None of the numbers below were measured. The density, effective hole mass and mean nearest-neighbour distance of these 19 crystals that contain indium were calculated with LAK in VASP 6.6.1. Unlike the other properties, the mean atomic mass needs no calculation beyond simple arithmetic, since it comes straight from the formula.

```
crystal	structure	density (g/cm³)	hole mass (mₑ)	mean atomic mass (u)	mean nearest-neighbour distance (Å)
AlInB2O6	R-3	4.6	2.696	25.9	1.5169
Sc2InB2N5	R-3m	5.1	0.689	29.6	2.0912
InB2PN2	P3m1	4.7	0.327	32.6	1.6786
ScInBN3	P3m1	5.8	0.659	35.4	2.1176
Sc4InN5	I4/m	5.1	0.473	36.5	2.2315
AlInO3	P6_3/mmc	5.7	1.534	38.0	1.9458
Ga2InBN4	Pm	5.9	0.459	40.1	1.7881
AlIn2BN4	Cm	5.7	1.302	40.4	1.8064
ScAl2In3N6	P31m	5.2	0.660	44.0	1.9977
ScAlIn2N4	Cm	5.2	1.435	44.7	2.0260
In3BN4	P3m1	6.2	0.205	51.4	1.9549
Ga3InP4	P-43m	4.1	0.246	56.0	2.4276
YInN2	R-3m	6.9	0.474	57.9	2.4057
YGaIn4N6	P3	6.2	0.495	58.5	2.1105
GaInP2	P-4m2	4.3	0.228	61.6	2.4562
In3BAs2P2	Pmm2	4.9	0.118	70.9	2.3495
InP	zinc blende	4.5	0.206	72.9	2.5880
InP	wurtzite	4.5	0.243	72.9	2.5880
In4As3P	Cm	5.1	0.108	89.4	2.6436
```

AlInB2O6 has the largest effective hole mass in the table, at 2.696 mₑ, and In4As3P the smallest, at 0.108 mₑ. There is a clear tendency here for a larger effective hole mass to come with a lower mean atomic mass. Compare ScAlIn2N4 with InB2PN2. ScAlIn2N4 has a larger effective hole mass, 1.435 mₑ against 0.327 mₑ, and still its mean atomic mass, at 44.7 u, is higher than that of InB2PN2, at 32.6 u. Among the 5 crystals that contain aluminium, the mean effective hole mass is 1.525 mₑ. The remaining crystals average 0.352 mₑ.